Results for crystals of space group P6_3/mmc that contain nitrogen: Young's modulus and density

For 17 crystals of space group P6_3/mmc that contain nitrogen, the Young's modulus and density were calculated with PET-MAD-S 1.6, using UPET, and are collected in the table below.

| crystal | Young's modulus (GPa) | density (g/cm³) |
|---|---|---|
| CaCuN | 132.59 | 4.865 |
| YN | 148.17 | 4.977 |
| Zr2SN2 | 152.54 | 5.518 |
| Hf2SN2 | 165.61 | 9.762 |
| Zr2TiN | 176.16 | 5.962 |
| ScN | 177.79 | 3.676 |
| Ti2SiN | 258.19 | 4.613 |
| Zr4AlN3 | 274.25 | 6.295 |
| HfNbN2 | 332.38 | 11.117 |
| ZrMo2N3 | 356.79 | 8.483 |
| MgReN2 | 364.17 | 10.454 |
| AlW2N | 374.53 | 13.497 |
| ZrHfN2 | 381.78 | 10.362 |
| TaMo2N3 | 442.30 | 11.173 |
| WMo2N3 | 443.14 | 11.575 |
| NbMo2N3 | 453.56 | 8.798 |
| AlWN2 | 473.71 | 10.605 |

Of the crystals in the table, AlW2N has the highest density (13.497 g/cm³) and ScN has the lowest density (3.676 g/cm³). As a tendency, a higher Young's modulus goes with a higher density. A few crystals may depart from it. Not every pair follows the tendency. NbMo2N3 has the higher Young's modulus (453.56 GPa, compared with 332.38 GPa for HfNbN2), yet its density is lower (8.798 g/cm³, compared with 11.117 g/cm³). The tendency is broken once more by AlWN2 and AlW2N. For AlWN2 we find a Young's modulus of 473.71 GPa, and for AlW2N one of 374.53 GPa, so AlWN2 has the higher Young's modulus. Its density, however, is 10.605 g/cm³ and therefore lower than the 13.497 g/cm³ found for AlW2N. Averaged over the 3 crystals that contain tungsten, the density comes to 11.892 g/cm³, compared with 7.575 g/cm³ for the rest.